Ionisation energy, minimum direct gap and electron affinity of films that contain titanium

For 7 films that contain titanium, the ionisation energy, minimum direct gap and electron affinity given here were computed with PBEsol, using SIESTA. The crystal structures used here had been relaxed beforehand with PBE.

```
crystal         crystal structure    film  ionisation energy (eV)  minimum direct gap (eV)  electron affinity (eV)
TiC(110)              zinc blende  10.0 Å                     3.2                      0.5                   2.999
TiSiO4(010)                  Cmmm  12.7 Å                     7.6                      1.1                   6.581
ZrTiO4(100)                  C2/m  10.3 Å                     5.8                      2.0                   3.947
TiO2(010)                    Pbca  13.9 Å                     7.6                      2.2                   5.373
MgTiO3(11-20)                 R-3   7.6 Å                     6.7                      2.8                   3.918
Sr2ZrTiO6(100)               I4/m   8.5 Å                     5.7                      2.8                   2.904
Sc2TiSiO7(010)                 Cm   4.4 Å                     5.1                      3.1                   2.058
```

Of the crystals in the table, TiSiO4(010) has the largest electron affinity, at 6.581 eV, and Sc2TiSiO7(010) has the smallest, at 2.058 eV. Crystals with a higher ionisation energy tend to have a larger electron affinity as well, though the trend is not strict. Among the crystals that break the pattern are MgTiO3(11-20) and ZrTiO4(100), where a higher ionisation energy for MgTiO3(11-20) (6.7 eV against 5.8 eV) goes with a smaller electron affinity (3.918 eV against 3.947 eV).